### Maximum zone-centre phonon frequency without LO shift, minimum optical phonon frequency and mean nearest-neighbour distance for crystals that contain nickel

I computed maximum zone-centre phonon frequency without LO shift, minimum optical phonon frequency and mean nearest-neighbour distance for 8 crystals that contain nickel with PET-OMat-S, using UPET 0.3.1. The results are in the table.

| crystal | structure | max. phonon at Γ, no LO shift (cm⁻¹) | min. optical phonon at Γ (cm⁻¹) | mean nearest-neighbour distance (Å) |
|---|---|---|---|---|
| ScNbNi2 | Pm | 241.68 | 145 | 2.625 |
| Fe5Ni | Cmmm | 292.84 | 115 | 2.458 |
| Al4Ni3Rh | Im-3m | 367.29 | 109 | 2.532 |
| Co3Ni3Cu2 | R-3m | 264.20 | 94 | 2.422 |
| CaZrNi10 | P6/mmm | 367.31 | 81 | 2.465 |
| Ti2NiSi3 | C222 | 401.97 | -50 | 2.510 |
| Y2NiSnS6 | P-6m2 | 401.87 | -71 | 2.465 |
| Al2Co2NiCu | P-4m2 | 397.69 | -114 | 2.374 |

Crystals with a higher minimum optical phonon frequency mostly have a lower maximum zone-centre phonon frequency without LO shift. Ti2NiSi3 and Al2Co2NiCu go against this. Ti2NiSi3 has the higher minimum optical phonon frequency (-50 cm⁻¹ against -114 cm⁻¹), yet its maximum zone-centre phonon frequency without LO shift is higher: 401.97 cm⁻¹ against 397.69 cm⁻¹. The minimum optical phonon frequency ranges from -114 cm⁻¹ for Al2Co2NiCu to 145 cm⁻¹ for ScNbNi2. Where the table shows a frequency below zero, the mode is imaginary. So the structure, in this form, is not stable.